For 6 crystals of space group P4/mmm, maximum atomic spin moments were computed. The method was BLYP, and the program was VASP 6.6.1. The table shows the results. The crystal structures were relaxed beforehand with PBE, a different method. The column for mean atomic mass is not a result of the calculations. It is taken from the formula.

```
crystal	max. spin moment of an atom (μB)	mean atomic mass (u)
CuHg2Ru	0.969	141.45
CoCuHg2	1.240	130.91
CoCu6Pt	1.416	79.41
CoNi2Cu4Pt	1.665	78.20
CoNi6Pt	1.782	75.77
Sr2MnCoO5	2.898	41.01
```

The order by maximum atomic spin moment is the exact reverse of the order by mean atomic mass.